### Calculated band gaps for crystals that contain hafnium

We calculate the band gaps of 6 crystals that contain hafnium with RPBE+U, using VASP 6.6.1, and collect the results below. We relax all structures with PBEsol before these calculations. The mean atomic mass column reflects the formula of each crystal, not a computed value.

| crystal | structure | band gap (eV) | mean atomic mass (u) |
|---|---|---|---|
| HfWO4 | I-4m2 | 0.00 | 71.1 |
| HfVO4 | I-4m2 | 0.00 | 48.9 |
| HfFe2MoSb2 | R3m | 0.54 | 104.9 |
| HfTiO4 | I-4m2 | 2.85 | 48.4 |
| HfGeO4 | I-4m2 | 3.05 | 52.5 |
| ZrHfO4 | I-4m2 | 4.18 | 55.6 |

The band gap gives no useful indication of the mean atomic mass here.